The table lists the formation energy and volume per atom of 11 crystals that contain silicon, calculated with LAK in VASP. The mean atomic mass does not come from the calculations. It follows from the formula.

```
crystal,formation energy (eV/atom),volume per atom (Å³),mean atomic mass (u)
MoSiC2 (P-4m2),0.4246,12.0,37.0
Si2Sn (Imm2),0.1604,25.4,58.3
Si2Ge4SnPb (I-4),0.1234,26.6,84.1
WSiGe (I4mm),0.0332,14.4,94.9
FeSi (P2_13),0.0330,10.9,42.0
HfSiC2 (P-4m2),-0.0752,13.3,57.6
CoNi2RuSi8 (P2/m),-0.2053,13.5,41.8
TiNbSi2 (R-3m),-0.2958,17.0,49.2
CaSi2 (CdI2 type),-0.3059,21.7,32.1
SiGeO4 (P-42_1m),-2.3338,8.7,27.5
ZrSiO4 (P-42_1m),-3.1242,10.3,30.6
```

In most pairs of crystals, the one with the larger volume per atom also has the higher mean atomic mass. CaSi2 breaks the pattern relative to HfSiC2. Its volume per atom is larger (21.7 Å³ against 13.3 Å³), and still its mean atomic mass is lower (32.1 u against 57.6 u). SiGeO4 shows the smallest volume per atom, 8.7 Å³, and Si2Ge4SnPb the largest, 26.6 Å³.